Listed: mean nearest-neighbour distance, formation energy and maximum zone-centre phonon frequency without LO shift of 18 crystals that contain cadmium. All values were calculated with LDA in VASP 6.6.1.

| crystal | structure | mean nearest-neighbour distance (Å) | formation energy (eV/atom) | max. phonon at Γ, no LO shift (cm⁻¹) |
|---|---|---|---|---|
| CdSnO3 | C2/m | 2.0350 | -1.660 | 704.6 |
| CdS | wurtzite | 2.4990 | -0.676 | 307.4 |
| ZnCdTe2 | R3m | 2.6491 | -0.356 | 182.2 |
| Na2Cd3Te4 | P-43m | 2.8585 | -0.490 | 235.1 |
| CaCdSi2O6 | C2/c | 1.7384 | -2.910 | 1057.3 |
| CdPbS2 | P-4m2 | 2.5878 | -0.455 | 268.2 |
| SrCdO2 | R-3m | 2.4029 | -2.207 | 442.9 |
| Cd2SeS | P3m1 | 2.5295 | -0.598 | 273.1 |
| CdHgTeS | P3m1 | 2.5791 | -0.282 | 267.8 |
| CdHgTeSe | P3m1 | 2.6612 | -0.270 | 182.0 |
| Cd2Ge | antifluorite | 2.7775 | 0.111 | 135.2 |
| Cd2SeS | P4/mmm | 2.7341 | -0.514 | 208.6 |
| Cd3SiTe | Pmmm | 2.7469 | 0.169 | 278.4 |
| CdHgS2 | P-4m2 | 2.5072 | -0.458 | 289.7 |
| BaCdPF | P4/nmm | 2.6236 | -1.965 | 300.0 |
| ZnCdO2 | P3m1 | 1.9937 | -1.415 | 563.2 |
| Cd2AsBr | R3m | 2.5962 | -0.335 | 217.8 |
| AlCd2AuSe4 | I-42m | 2.4691 | -0.491 | 343.9 |

- Where the mean nearest-neighbour distance is larger, the maximum zone-centre phonon frequency without LO shift is mostly lower.
- An exception is Cd3SiTe: its mean nearest-neighbour distance is larger than that of Cd2AsBr (2.7469 Å against 2.5962 Å), yet its maximum zone-centre phonon frequency without LO shift is higher (278.4 cm⁻¹ against 217.8 cm⁻¹).
- A further exception is found for Na2Cd3Te4 and CdHgTeSe: Na2Cd3Te4 has the larger mean nearest-neighbour distance (2.8585 Å against 2.6612 Å), yet its maximum zone-centre phonon frequency without LO shift is higher than that of CdHgTeSe (235.1 cm⁻¹ against 182.0 cm⁻¹).
- The highest maximum zone-centre phonon frequency without LO shift in the table is found for CaCdSi2O6 (1057.3 cm⁻¹), the lowest for Cd2Ge (135.2 cm⁻¹).
- Split by whether they contain oxygen, the crystals give mean maximum zone-centre phonon frequencies without LO shift of 692.0 cm⁻¹ (4 crystals) and 249.2 cm⁻¹ (the rest).

It is not shown by these calculations that all of the crystals can be made. Some exist only on paper.